## Table of distance to the site's neighbours and gap between filled and empty levels: point defects in crystals that contain carbon

The table below lists the distance to the site's neighbours and gap between filled and empty levels of 9 point defects in crystals that contain carbon, all calculated with PBEsol in the unnamed code.

| crystal | crystal structure | defect | mean distance to neighbours (Å) | gap between filled and empty levels (eV) |
|---|---|---|---|---|
| GeC | P3m1 | B-doped, cell of 40 atoms | 2.007 | 0.00 |
| Si4GeSnC4 | I-4 | Pb-doped, cell of 40 atoms | 2.437 | 0.62 |
| ZnCN2 | I-42d | Se-doped, cell of 32 atoms | 1.910 | 0.67 |
| RbCOF3 | P2_1/c | Cs-doped, cell of 48 atoms | 3.275 | 6.30 |
| SiC | zinc blende | O-doped, cell of 54 atoms | 2.007 | 0.28 |
| BC2N | P222_1 | O-doped, −0.8% biaxial strain in the (010) plane, cell of 32 atoms | 1.712 | 0.00 |
| LiH3C3N3ClO3 | R3m | Br-doped, cell of 56 atoms | 2.141 | 4.59 |
| CsCuC2 | P4_2/mmc | N-doped, cell of 32 atoms | 1.199 | 0.00 |
| C | P6_3/mmc | N-doped, cell of 72 atoms | 1.570 | 0.00 |

There is a general tendency in the table for a larger gap between filled and empty levels to go with a larger distance to the site's neighbours, although it does not hold for every pair. Compare Se-doped ZnCN2 and B-doped GeC. Although Se-doped ZnCN2 has the larger gap between filled and empty levels (0.67 eV, with 0.00 eV for B-doped GeC), its distance to the site's neighbours is smaller, at 1.910 Å against 2.007 Å.